This entry gives the calculated minimum optical phonon frequency, mean nearest-neighbour distance and maximum zone-centre phonon frequency without LO shift for 6 crystals that contain indium, obtained with revPBE+D3(BJ) in VASP 6.6.1. The calculations do not produce the mean atomic mass. The formula alone determines it.

| crystal | structure | mean atomic mass (u) | min. optical phonon at Γ (cm⁻¹) | mean nearest-neighbour distance (Å) | max. phonon at Γ, no LO shift (cm⁻¹) |
|---|---|---|---|---|---|
| AlInSbP | Pmm2 | 74 | 59 | 2.505 | 387.00 |
| AlInBiP | Pmm2 | 95 | 16 | 2.534 | 372.16 |
| In2TeSe | R3m | 109 | 36 | 2.752 | 210.64 |
| NaIn2 | cubic Laves | 84 | 13 | 3.232 | 198.49 |
| InCuO2 | P6_3/mmc | 53 | 32 | 1.937 | 695.97 |
| GaInAs2 | P-4m2 | 84 | 51 | 2.511 | 245.14 |

Of all entries, InCuO2 has the highest maximum zone-centre phonon frequency without LO shift (695.97 cm⁻¹) and NaIn2 the lowest maximum zone-centre phonon frequency without LO shift (198.49 cm⁻¹). The table shows a tendency for the mean nearest-neighbour distance to be smaller when the maximum zone-centre phonon frequency without LO shift is higher. Against the trend, the mean nearest-neighbour distance of AlInBiP is larger than that of GaInAs2, 2.534 Å against 2.511 Å, although its maximum zone-centre phonon frequency without LO shift is higher, 372.16 cm⁻¹ against 245.14 cm⁻¹.